Density of states near the Fermi level and defect formation energy in point defects in crystals that contain germanium, calculated values

This table covers 13 point defects in crystals that contain germanium. It shows the density of states near the Fermi level and defect formation energy of each. The values were computed with PBEsol, using VASP.

```
crystal	crystal structure	defect	DOS within 0.4 eV of the Fermi level (states/eV per atom)	defect formation energy (eV)
Cr6CdGe	Pm-3	Ge-on-Cd antisite, cell of 32 atoms	0.77	-2.777
BaAlGe	P-6m2	Ba vacancy, cell of 23 atoms	0.49	2.879
NbWSi3Ge	Pm	W vacancy (next to 4 Ge and 6 Si), cell of 23 atoms	0.40	3.679
Si2Ge3Sn	P3m1	Ge vacancy (next to 4 Si), cell of 23 atoms	0.24	2.422
Ge	I4_1/amd	Ge vacancy, +0.5% biaxial strain in the (001) plane, cell of 31 atoms	0.23	2.600
GeSn2C	R3m	Ge vacancy, cell of 27 atoms	0.19	-0.652
BeGeAsP	R3m	Be-on-Ge antisite, cell of 28 atoms	0.19	0.183
Ge6SnC	P3m1	Sn vacancy, cell of 31 atoms	0.19	3.357
WSiGe2O8	Cmm2	O vacancy (site 2 of 4), cell of 23 atoms	0.18	4.403
W4Si5Ge3	Cm	H interstitial, cell of 37 atoms	0.18	1.147
Si2GeC	P3m1	Si vacancy (site 2 of 4), cell of 31 atoms	0.17	0.459
Si4Ge3C	R3m	C-on-Si antisite (site 2 of 4), cell of 32 atoms	0.12	1.647
Si5Ge2C	Pmm2	Si vacancy (site 2 of 3), cell of 31 atoms	0.11	1.906
```

The defect formation energy does not follow the density of states near the Fermi level in any clear way here. 3 crystals contain tungsten. Their mean defect formation energy is 3.076 eV. The mean for the others is 1.202 eV. The O vacancy in WSiGe2O8 has the highest defect formation energy in the table, at 4.403 eV. The Ge-on-Cd antisite in Cr6CdGe has the lowest, at −2.777 eV.

Defects are taken as neutral. The reference for exchanged atoms is the pure elements.